# Band gap and ionisation energy across films with (11-20) faces that contain phosphorus

Below are 12 films with (11-20) faces that contain phosphorus. The band gap and ionisation energy in the table come from LDA calculations run in SIESTA 5.4.2. Before these calculations, the structures had been relaxed with PBEsol.

| crystal | crystal structure | film | band gap (eV) | ionisation energy (eV) |
|---|---|---|---|---|
| NaLi5P2(11-20) | P3m1 | 6.5 Å | 0.9 | 3.2 |
| AlGaPN(11-20) | R3m | 8.6 Å | 0.3 | 4.8 |
| In2AsP(11-20) | R3m | 6.3 Å | 0.5 | 5.2 |
| Ga2AsP(11-20) | R3m | 7.8 Å | 1.0 | 5.2 |
| Ga4InP5(11-20) | R3m | 5.9 Å | 0.4 | 5.4 |
| Al2GaAs2P(11-20) | P3m1 | 5.9 Å | 0.3 | 5.5 |
| AlGaSbP(11-20) | P3m1 | 4.1 Å | 1.5 | 5.5 |
| Al2AsP(11-20) | R3m | 17.8 Å | 0.9 | 5.5 |
| GaBP2(11-20) | P3m1 | 3.5 Å | 1.2 | 5.7 |
| AlGa4P5(11-20) | R3m | 3.8 Å | 1.8 | 5.7 |
| GaAlP2(11-20) | P3m1 | 5.8 Å | 1.1 | 5.7 |
| Al3In2AsP4(11-20) | R3m | 4.0 Å | 2.0 | 5.7 |

There is a tendency for the ionisation energy to be higher where the band gap is larger. The trend breaks for NaLi5P2(11-20) and Al2GaAs2P(11-20). Although NaLi5P2(11-20) has the larger band gap of the two (0.9 eV and 0.3 eV), its ionisation energy is lower, at 3.2 eV against 5.5 eV.